# Calculated minimum direct gap, formation energy and mean nearest-neighbour distance of crystals of space group P3m1

VASP 6.6.1 calculations with MS-B86bl give the minimum direct gap, formation energy and mean nearest-neighbour distance listed here for 7 crystals of space group P3m1.

| crystal | minimum direct gap (eV) | formation energy (eV/atom) | mean nearest-neighbour distance (Å) |
|---|---|---|---|
| SiSn | 0.630 | 0.1934 | 2.61 |
| ZnHgSeS | 0.443 | -0.3599 | 2.44 |
| MgCd2O3 | 0.490 | -1.3792 | 2.10 |
| SiC | 3.045 | -0.2767 | 1.89 |
| MgZn2O3 | 1.389 | -1.6985 | 1.99 |
| SiGe | 1.076 | 0.0337 | 2.40 |
| Al6SbP5 | 0.758 | -0.5469 | 2.41 |

Of all crystals here, SiSn has the largest mean nearest-neighbour distance and SiC the smallest. A smaller minimum direct gap is mostly found in crystals whose mean nearest-neighbour distance is larger. Compare Al6SbP5 and MgCd2O3: the mean nearest-neighbour distance is larger for Al6SbP5 (2.41 Å, against 2.10 Å), but the minimum direct gap is larger (0.758 eV, against 0.490 eV).